Crystals that contain titanium, calculated formation energy, density and mean nearest-neighbour distance

The table below lists the formation energy, density and mean nearest-neighbour distance of 10 crystals that contain titanium, as calculated with LAK in VASP. The mean atomic mass in the table is not a result of the calculations but follows from the formula.

```
crystal	mean atomic mass (u)	formation energy (eV/atom)	density (g/cm³)	mean nearest-neighbour distance (Å)
HfTiSi2O8 (I-4m2)	34.2	-3.315	5.49	1.695
Mg3Ti2ZnSi2O12 (P1)	24.1	-3.009	3.59	1.781
TiGeN2O (Cc)	32.9	-1.346	3.43	1.821
SrTi2PbO6 (P4/mmm)	48.7	-3.081	6.52	2.136
HfTi4CrN6 (P3m1)	42.2	-1.615	6.96	2.147
BaTi2PbO6 (P4/mmm)	53.6	-3.050	6.93	2.158
Sr2TiPbO6 (Fm-3m)	52.6	-2.685	6.32	2.167
Ti3AlN (Pm-3m)	36.9	-0.969	4.28	2.248
TiNbSi2 (R-3m)	49.2	-0.296	4.81	2.562
Ti3Cu (Pm-3n)	51.8	0.009	5.35	2.598
```

The lowest formation energy is obtained for HfTiSi2O8, with -3.315 eV/atom, and the highest for Ti3Cu, with 0.009 eV/atom. A higher formation energy tends to go with a larger mean nearest-neighbour distance in this table. TiGeN2O and BaTi2PbO6 run against this tendency. Although TiGeN2O has the higher formation energy (-1.346 eV/atom, compared with -3.050 eV/atom for BaTi2PbO6), its mean nearest-neighbour distance of 1.821 Å is smaller than the 2.158 Å of BaTi2PbO6. A further exception is given by Mg3Ti2ZnSi2O12 and SrTi2PbO6. The higher formation energy is found for Mg3Ti2ZnSi2O12 (-3.009 eV/atom against -3.081 eV/atom), yet its mean nearest-neighbour distance (1.781 Å) is smaller than that of SrTi2PbO6 (2.136 Å). Averaged over the 6 crystals that contain oxygen, the formation energy is -2.748 eV/atom, and averaged over the others, -0.718 eV/atom. A similar formation energy does not imply a similar mean nearest-neighbour distance: Mg3Ti2ZnSi2O12 and BaTi2PbO6, at -3.009 eV/atom and -3.050 eV/atom, have a mean nearest-neighbour distance of 1.781 Å and 2.158 Å respectively.